### Maximum zone-centre phonon frequency without LO shift and mean nearest-neighbour distance of crystals that contain germanium

Using SIESTA 5.4.2 with vdW-DF-cx, we computed the maximum zone-centre phonon frequency without LO shift and mean nearest-neighbour distance of 9 crystals that contain germanium. The table summarizes the results. The mean atomic mass column is taken from the formulas rather than computed.

| crystal | structure | mean atomic mass (u) | max. phonon at Γ, no LO shift (cm⁻¹) | mean nearest-neighbour distance (Å) |
|---|---|---|---|---|
| BaMgGe | half-Heusler | 78 | 190 | 3.1560 |
| TiGe | zinc blende | 60 | 242 | 2.5156 |
| ZnGeN2 | R3m | 42 | 753 | 1.8932 |
| ZnGeN2 | P3m1 | 42 | 752 | 1.8938 |
| Mg2Ge | antifluorite | 40 | 265 | 2.7847 |
| GeO2 | rutile | 35 | 806 | 1.9115 |
| TiGeO3 | cubic perovskite | 34 | 578 | 2.0889 |
| Si7Ge | P-4m2 | 34 | 507 | 2.3822 |
| MgGeO2 | P4/nmm | 32 | 723 | 2.0642 |

Across the table, mean nearest-neighbour distance and maximum zone-centre phonon frequency without LO shift mostly move in opposite directions, a larger mean nearest-neighbour distance usually meaning a lower maximum zone-centre phonon frequency without LO shift. Despite a mean nearest-neighbour distance of 2.7847 Å, larger than the 2.5156 Å of TiGe, Mg2Ge has a maximum zone-centre phonon frequency without LO shift of 265 cm⁻¹, which is higher than the 242 cm⁻¹ of TiGe. The largest mean nearest-neighbour distance in the table belongs to BaMgGe (3.1560 Å), the smallest to ZnGeN2 (R3m) (1.8932 Å).